For 6 crystals of space group R3m I calculated the minimum optical phonon frequency, maximum zone-centre phonon frequency without LO shift and band gap with r2SCAN, using VASP 6.6.1, and the following table sets out the results. Unlike the other values, the mean atomic mass follows from the chemical formula and not from the calculations.

| crystal | min. optical phonon at Γ (cm⁻¹) | max. phonon at Γ, no LO shift (cm⁻¹) | mean atomic mass (u) | band gap (eV) |
|---|---|---|---|---|
| AlBN2 | 318.7 | 1024.89 | 16.45 | 3.781 |
| AlSiP | 98.8 | 499.95 | 28.68 | 1.387 |
| RbO3F | -154.9 | 1027.58 | 30.49 | 2.676 |
| InBP2 | 96.7 | 731.10 | 46.89 | 0.244 |
| Mg2AsBr | 50.5 | 350.46 | 50.86 | 0.520 |
| AlGaBi2 | 35.8 | 288.95 | 128.67 | 0.000 |

I find the largest band gap for AlBN2, at 3.781 eV, and the smallest for AlGaBi2, at 0.000 eV. On the whole, crystals with a higher mean atomic mass have a smaller band gap, though the rule is not strict. Compare RbO3F and AlSiP. The mean atomic mass is 30.49 u for RbO3F and 28.68 u for AlSiP, the band gap 2.676 eV and 1.387 eV. Here the crystal with the higher mean atomic mass has the larger band gap, contrary to the trend. Keep in mind how I read this table: any negative phonon frequency is an imaginary one, so the structure it belongs to is not stable in this form.